For 14 single layers I calculated the electron affinity and mean nearest-neighbour distance with PBEsol, running the calculations in Quantum ESPRESSO 7.5. The results are in the table that follows.

```json
[
  {"crystal": "HfSnS4", "electron affinity (eV)": 6.28, "mean nearest-neighbour distance (Å)": 2.54},
  {"crystal": "ZrHfSnS6", "electron affinity (eV)": 5.89, "mean nearest-neighbour distance (Å)": 2.54},
  {"crystal": "TiCdBrCl5", "electron affinity (eV)": 5.67, "mean nearest-neighbour distance (Å)": 2.39},
  {"crystal": "PtSnS4", "electron affinity (eV)": 4.86, "mean nearest-neighbour distance (Å)": 2.41},
  {"crystal": "HgBr2", "electron affinity (eV)": 4.81, "mean nearest-neighbour distance (Å)": 2.64},
  {"crystal": "PbP", "electron affinity (eV)": 4.73, "mean nearest-neighbour distance (Å)": 2.62},
  {"crystal": "NaAgBi2Cl8", "electron affinity (eV)": 4.65, "mean nearest-neighbour distance (Å)": 2.70},
  {"crystal": "Sc2ZnSe4", "electron affinity (eV)": 4.39, "mean nearest-neighbour distance (Å)": 2.53},
  {"crystal": "P", "electron affinity (eV)": 4.25, "mean nearest-neighbour distance (Å)": 2.21},
  {"crystal": "GeBi2Te4", "electron affinity (eV)": 4.25, "mean nearest-neighbour distance (Å)": 3.01},
  {"crystal": "GeP", "electron affinity (eV)": 4.07, "mean nearest-neighbour distance (Å)": 2.34},
  {"crystal": "VReSe4", "electron affinity (eV)": 4.05, "mean nearest-neighbour distance (Å)": 2.46},
  {"crystal": "Sn2TeSe", "electron affinity (eV)": 3.83, "mean nearest-neighbour distance (Å)": 2.84},
  {"crystal": "AgI", "electron affinity (eV)": 3.53, "mean nearest-neighbour distance (Å)": 2.86}
]
```

There is no clear tendency linking the mean nearest-neighbour distances and the electron affinities of these crystals.